Using SIESTA, I obtained the volumes per atom of 10 crystals of space group P-6m2 at the WC level. These calculated values are listed in the table. The mean atomic mass is given for reference and comes from the chemical formula, not from any calculation.

| crystal | mean atomic mass (u) | volume per atom (Å³) |
|---|---|---|
| LiO | 11.47 | 8.42 |
| TaW2N3 | 98.44 | 10.35 |
| Al2InCuO4 | 37.04 | 10.94 |
| CdNi4Ge | 69.97 | 12.45 |
| ZrWN2 | 75.77 | 12.69 |
| Zn5Ga | 66.10 | 14.26 |
| Ag3Au | 130.15 | 17.02 |
| Al3Hg | 70.38 | 17.62 |
| Mg3Au | 67.47 | 20.42 |
| CaLiSn | 55.24 | 24.31 |

Across this set, the volume per atom does not follow the mean atomic mass in any clear way. The volume per atom ranges from 8.42 Å³ for LiO to 24.31 Å³ for CaLiSn.